Here 9 crystals of space group P4/mmm are listed with elastic constant C11 and maximum zone-centre phonon frequency without LO shift. These values were calculated in MACE with MACE-MPA-0.

```
crystal    C11 (GPa)  max. phonon at Γ, no LO shift (cm⁻¹)
Sc2InCo       144.75                                 225.6
BaRuSO2       162.02                                 295.9
MgFeCo2       200.68                                 286.2
Ca2ScAuO4     233.87                                 587.1
LaTiSeO2      248.08                                 347.9
MnFe5Co4      256.32                                 252.8
Eu2TiSnO6     296.58                                 729.9
AgRh3         333.59                                 178.9
Co6PtRuC2     436.72                                 571.8
```

The maximum zone-centre phonon frequency without LO shift is highest for Eu2TiSnO6 (729.9 cm⁻¹). It is lowest for AgRh3 (178.9 cm⁻¹). Across this table, knowing the maximum zone-centre phonon frequency without LO shift of a crystal says little about its elastic constant C11. Crystals that contain oxygen number 4. Their maximum zone-centre phonon frequency without LO shift averages 490.2 cm⁻¹. The rest average 303.1 cm⁻¹.

Some crystals in this set exist only on paper. Calculations of this kind cannot tell which ones can be made.